This brief covers 11 crystals of space group P3m1. The volume per atom, density and formation energy in the table come from my r2SCAN calculations in VASP 6.6.1. The column for mean atomic mass is derived from each formula, not computed.

| crystal | volume per atom (Å³) | density (g/cm³) | formation energy (eV/atom) | mean atomic mass (u) |
|---|---|---|---|---|
| Si5C | 16.75 | 2.519 | 0.265 | 25.4 |
| CdCo7O8 | 12.24 | 5.538 | -1.117 | 40.8 |
| Al2GaAsP2 | 21.18 | 3.405 | -0.623 | 43.4 |
| LaScO3 | 13.89 | 5.544 | -3.654 | 46.4 |
| GeSnCO | 15.43 | 5.900 | 0.129 | 54.8 |
| Sn2PbC3 | 16.88 | 7.878 | 0.928 | 80.1 |
| Ni2Cu3Pd4Sn3 | 14.77 | 10.208 | -0.206 | 90.8 |
| Ge6SnPb | 26.55 | 5.955 | 0.158 | 95.2 |
| Zn2HgTe2S | 27.71 | 6.179 | -0.423 | 103.1 |
| Zn2CdHg3Te6 | 33.16 | 6.720 | -0.350 | 134.2 |
| CdHg2Te3 | 35.49 | 6.990 | -0.314 | 149.4 |

Crystals with a higher density mostly have a higher mean atomic mass as well, though not in every case. I note an exception in Sn2PbC3 and Zn2HgTe2S. The density is 7.878 g/cm³ for Sn2PbC3 and 6.179 g/cm³ for Zn2HgTe2S, and the mean atomic mass is 80.1 u and 103.1 u, so the mean atomic mass of Sn2PbC3 is lower. Why is Zn2HgTe2S less dense than Sn2PbC3 when its atoms are heavier? Its volume per atom is 27.71 Å³, against 16.88 Å³ for Sn2PbC3, and that larger volume is enough to outweigh the higher mass. For density, the range runs from 2.519 g/cm³ for Si5C up to 10.208 g/cm³ for Ni2Cu3Pd4Sn3.